# Density and mean nearest-neighbour distance across crystals that contain nickel

Calculated values of the density and mean nearest-neighbour distance are reported here for 13 crystals that contain nickel. All calculations used PBE as implemented in VASP.

| crystal | density (g/cm³) | mean nearest-neighbour distance (Å) |
|---|---|---|
| NiSe (rock salt) | 7.34 | 2.4969 |
| NiF2 (rutile) | 4.64 | 2.0264 |
| NiCu2 (C2/m) | 8.90 | 2.5162 |
| Ti2Ni3S2 (R-3m) | 5.84 | 2.3103 |
| Na2CoNiO4 (P-3m1) | 4.75 | 2.0697 |
| NiRh2Sn (Heusler) | 10.70 | 2.6828 |
| AlNiRhIr (R3m) | 11.67 | 2.4817 |
| Ni3Au2Pd2Pt (Fmm2) | 13.92 | 2.6516 |
| NiRu2 (CdI2 type) | 11.07 | 2.6202 |
| NiPdRuSi6 (I4mm) | 5.38 | 2.4041 |
| In3Ni3Sb2 (Pmm2) | 7.48 | 2.6270 |
| Zn3In2Ni3 (Pmm2) | 8.39 | 2.5678 |
| Ti3Ni3SiGe2 (P-62m) | 6.62 | 2.4595 |

In terms of density, Ni3Au2Pd2Pt (13.92 g/cm³) and NiF2 (4.64 g/cm³) mark the two ends of the range. A larger mean nearest-neighbour distance is, for the most part, accompanied by a higher density. The tendency does not hold for In3Ni3Sb2 compared with AlNiRhIr. Although the mean nearest-neighbour distance of In3Ni3Sb2 is larger, 2.6270 Å as opposed to 2.4817 Å, its density of 7.48 g/cm³ is lower than the 11.67 g/cm³ of AlNiRhIr. Ni3Au2Pd2Pt and In3Ni3Sb2 have nearly the same mean nearest-neighbour distance (2.6516 Å and 2.6270 Å) but clearly different values of density (13.92 g/cm³ and 7.48 g/cm³).

The calculations say nothing about whether each of these crystals can be produced. A number of them exist on paper only.